## Values of minimum direct gaps in a set of crystals of space group C2/m

For 6 crystals of space group C2/m, the minimum direct gaps were calculated with WC using GPAW, and the results are collected below. Lattice parameters and atomic positions were fixed at the values from a PBE+D3(BJ) relaxation. The mean atomic mass is taken from the formulas. It is not an output of the calculations.

```
crystal	mean atomic mass (u)	minimum direct gap (eV)
Mg2ZnCl6	36.30	4.66
NbS2Cl2	45.59	1.33
AlCuBr4	68.36	1.27
GaCuBr4	75.48	0.43
InCuBr4	83.00	0.37
ScCuBr4	71.35	0.33
```

A larger minimum direct gap mostly goes with a lower mean atomic mass, though not in every case. The trend does not hold for GaCuBr4 and ScCuBr4, among others: GaCuBr4 has the larger minimum direct gap of the two (0.43 eV against 0.33 eV) but a higher mean atomic mass (75.48 u against 71.35 u). The minimum direct gap is largest for Mg2ZnCl6, at 4.66 eV, and smallest for ScCuBr4, at 0.33 eV. Replacing one element by the next member down its group lowers the minimum direct gap each time (AlCuBr4 1.27 eV, GaCuBr4 0.43 eV, InCuBr4 0.37 eV).